**Crystals that contain nitrogen: mean nearest-neighbour distance and formation energy**

I calculated the mean nearest-neighbour distance and formation energy of 11 crystals that contain nitrogen with PBE, using VASP 6.6.1, and the values are collected in the table below. Unlike the other columns, the mean atomic mass needs no calculation. The formula determines it.

| crystal | mean nearest-neighbour distance (Å) | mean atomic mass (u) | formation energy (eV/atom) |
|---|---|---|---|
| ScB3N4 (P-43m) | 1.700 | 16.7 | -0.619 |
| Ga3AlN4 (Pm) | 1.935 | 36.5 | -0.699 |
| CrMoN2 (R-3m) | 2.096 | 44.0 | -0.284 |
| Mn3SnN (R-3m) | 2.151 | 59.5 | -0.207 |
| MgSnN2 (P-6m2) | 2.158 | 42.8 | -0.191 |
| Ti4AlN3 (P6_3/mmc) | 2.186 | 32.6 | -1.485 |
| ZrTa2N3 (C2/m) | 2.202 | 82.5 | -1.169 |
| Sc2AlIn2N5 (R3m) | 2.231 | 41.7 | -0.790 |
| YScGaN3 (P3m1) | 2.265 | 40.9 | -1.132 |
| ZrHf2CN2 (P-3m1) | 2.295 | 81.4 | -1.548 |
| YSc2InN4 (P2/m) | 2.299 | 43.7 | -1.267 |

Of all the crystals here, YSc2InN4 has the largest mean nearest-neighbour distance, 2.299 Å, and ScB3N4 the smallest mean nearest-neighbour distance, 1.700 Å. As far as I can see, formation energy tends to drop as mean nearest-neighbour distance rises in this set. Compare MgSnN2 with ScB3N4. The mean nearest-neighbour distance of MgSnN2 is 2.158 Å, that of ScB3N4 1.700 Å, but the formation energy of MgSnN2, -0.191 eV/atom, is higher than that of ScB3N4, -0.619 eV/atom. A further case is YScGaN3 compared with Ti4AlN3. With 2.265 Å against 2.186 Å, YScGaN3 has a larger mean nearest-neighbour distance, though its formation energy is higher, at -1.132 eV/atom for YScGaN3 and -1.485 eV/atom for Ti4AlN3.